### Computed values for crystals of space group P3m1 that contain sulfur: volume per atom and formation energy

Each row of the table is one of 10 crystals of space group P3m1 that contain sulfur. The volume per atom and formation energy are given for each. The calculations used MACE-MPA-0+D3(BJ) and were run in MACE 0.3.16.

```
crystal       volume per atom (Å³)  formation energy (eV/atom)
MgZnSeS                       22.6                      -1.023
Hg3SeS2                       27.3                      -0.198
MgZnCdS3                      22.3                      -0.996
Zn2Cd2TeSe2S                  26.3                      -0.554
Mg2ZnTe2S                     28.5                      -0.725
MoSeS                         18.9                      -0.837
GaIn3Se3S                     28.2                      -0.535
In8Se5S3                      29.1                      -0.534
Al2SeS                        23.4                      -0.766
Mg3Cd3Se5S                    26.9                      -0.935
```

Which crystal has the largest volume per atom? It is In8Se5S3, at 29.1 Å³. The smallest belongs to MoSeS, at 18.9 Å³. The volume per atom and the formation energy tend to rise together in this table. A crystal with a larger volume per atom will most often have a higher formation energy. A few may break the pattern.

The trend does not hold for every pair. Compare MgZnSeS with MoSeS. The volume per atom of MgZnSeS is 22.6 Å³, that of MoSeS is 18.9 Å³. But the formation energy of MgZnSeS is lower, at -1.023 eV/atom against -0.837 eV/atom. Mg2ZnTe2S and Hg3SeS2 likewise go against the tendency. With 28.5 Å³, Mg2ZnTe2S has a larger volume per atom than Hg3SeS2, which has 27.3 Å³. But the formation energy of Mg2ZnTe2S is lower: -0.725 eV/atom, compared with -0.198 eV/atom for Hg3SeS2. Hg3SeS2 and Mg3Cd3Se5S have nearly equal volume per atom, 27.3 Å³ and 26.9 Å³. Yet for Hg3SeS2 the formation energy is -0.198 eV/atom, and for Mg3Cd3Se5S it is -0.935 eV/atom.